Each row is one of 7 platinum-doped crystals that contain silicon. The columns give substitution energy and density of states near the Fermi level. Every value was calculated with PBEsol, using Quantum ESPRESSO.

```
crystal     crystal structure                                                               defect  substitution energy (eV)  DOS within 0.4 eV of the Fermi level (states/eV per atom)
CoNi3Si8                 Pmmm                                           Pt-doped, cell of 24 atoms                      0.04                                                       0.19
CoNi2Si6                P-3m1                                           Pt-doped, cell of 36 atoms                      0.10                                                       0.21
NiSi                     Pmmn                                           Pt-doped, cell of 32 atoms                      0.01                                                       0.27
NiSi2                fluorite                                           Pt-doped, cell of 24 atoms                      0.12                                                       0.29
Pd2Si                  I4/mmm  Pt-doped, +1.5% biaxial strain in the (001) plane, cell of 24 atoms                     −0.20                                                       0.41
CoNiSi2                  Pmmm  Pt-doped, −3.6% biaxial strain in the (100) plane, cell of 32 atoms                      0.97                                                       0.52
CaNi4Si2Pb              P-6m2                                           Pt-doped, cell of 32 atoms                     −0.45                                                       0.58
```

No clear trend links the density of states near the Fermi level to the substitution energy here. Of the crystals listed, 3 contain cobalt. On average, their substitution energy is 0.37 eV. For the others it is −0.13 eV. The highest substitution energy belongs to Pt-doped CoNiSi2, at 0.97 eV. The lowest belongs to Pt-doped CaNi4Si2Pb, at −0.45 eV. The defects are neutral. Their energies refer to atoms exchanged with the pure elements.